### Calculated density, mean nearest-neighbour distance and minimum direct gap of crystals that contain oxygen

The following 13 crystals that contain oxygen are shown with density, mean nearest-neighbour distance and minimum direct gap. The calculations used PBE+U and were run in VASP. The mean atomic mass is not a calculated result. It follows from the formula.

```
crystal	mean atomic mass (u)	density (g/cm³)	mean nearest-neighbour distance (Å)	minimum direct gap (eV)
TiGeO4 (F-43m)	30.7	2.113	1.782	4.0
SiO2 (P6_222)	20.0	2.371	1.623	5.7
Si2GeSnO8 (P-4m2)	31.3	2.466	1.654	3.2
GeO2 (P6_222)	34.9	3.346	1.773	2.7
SnO2 (P6_222)	50.2	3.587	1.950	1.9
MgZnO2 (P3m1)	30.4	4.231	1.975	2.3
SrCaZr2O6 (P4/mmm)	40.6	4.696	2.250	3.4
BaCaZrTiO6 (F-43m)	41.2	5.030	2.180	2.6
AlGaCu2O4 (P-3m1)	36.0	5.533	1.889	2.8
Ta2O5 (C2/m)	63.1	5.696	1.887	3.3
TiSnO3 (cubic perovskite)	42.9	5.711	2.147	1.5
ZrO2 (P4_2/nmc)	41.1	5.905	2.080	4.1
SnO2 (P4_2/nmc)	50.2	7.007	2.050	0.8
```

At 2.250 Å, the mean nearest-neighbour distance of SrCaZr2O6 is the largest here. The mean nearest-neighbour distance of SiO2, 1.623 Å, is the smallest. The density and the mean nearest-neighbour distance tend to go together. A higher density usually comes with a larger mean nearest-neighbour distance.

Not every pair fits. For SnO2 (P4_2/nmc) the density is 7.007 g/cm³, for SrCaZr2O6 it is 4.696 g/cm³, so SnO2 (P4_2/nmc) has the higher density. Its mean nearest-neighbour distance, 2.050 Å, is still smaller than that of SrCaZr2O6, 2.250 Å. Along SiO2 1.623 Å, GeO2 1.773 Å, SnO2 (P6_222) 1.950 Å, one element is replaced by the next one down its group. The mean nearest-neighbour distance goes up each time.